### Survey of transverse speeds of sound across crystals of space group Imm2

This table gives the transverse speeds of sound of 19 crystals of space group Imm2. The values are results of calculations with PET-OMat-S in UPET 0.3.1. The mean atomic mass is not a result of the calculations. It follows directly from the formula.

| crystal | transverse speed of sound (km/s) | mean atomic mass (u) |
|---|---|---|
| Al5Ga2InAs2N6 | 3.61 | 38.9 |
| Si5Sn | 3.92 | 43.2 |
| Al3As2P | 3.59 | 43.6 |
| Al2CuAg | 2.31 | 56.3 |
| Zr3HfTiN5 | 4.05 | 57.0 |
| CoIrRuSi6 | 3.01 | 57.9 |
| AlIn4AsN4 | 2.41 | 61.7 |
| LaCeAl2Si2 | 3.26 | 64.9 |
| Si3GeSn2 | 2.60 | 65.7 |
| ZrHfNbN3 | 3.54 | 67.4 |
| GaIn4P5 | 2.73 | 68.4 |
| Ga3SbAsP | 2.68 | 72.8 |
| Cd3SeS2 | 1.85 | 80.1 |
| Cd2HgSe2S | 1.59 | 102.6 |
| CoNiPt | 2.59 | 104.2 |
| CoNi2Pt2 | 2.39 | 113.3 |
| CuAuSn2 | 1.71 | 124.5 |
| In2AuSb3 | 0.80 | 132.0 |
| GeSnPb | 1.69 | 132.8 |

The transverse speed of sound spans a range from 0.80 km/s for In2AuSb3 to 4.05 km/s for Zr3HfTiN5. The mean atomic mass and the transverse speed of sound tend to move in opposite directions. Where the mean atomic mass is higher, the transverse speed of sound is mostly lower. Compare ZrHfNbN3 and Al2CuAg. The mean atomic mass of ZrHfNbN3 is higher, at 67.4 u against 56.3 u. Yet its transverse speed of sound is higher: 3.54 km/s against 2.31 km/s. Consider the 4 crystals that contain nitrogen. Their mean transverse speed of sound is 3.40 km/s. The remaining crystals average 2.45 km/s. Compare Al2CuAg and Zr3HfTiN5. Their mean atomic mass is nearly the same, 56.3 u and 57.0 u. Their transverse speed of sound, however, differs clearly: 2.31 km/s and 4.05 km/s.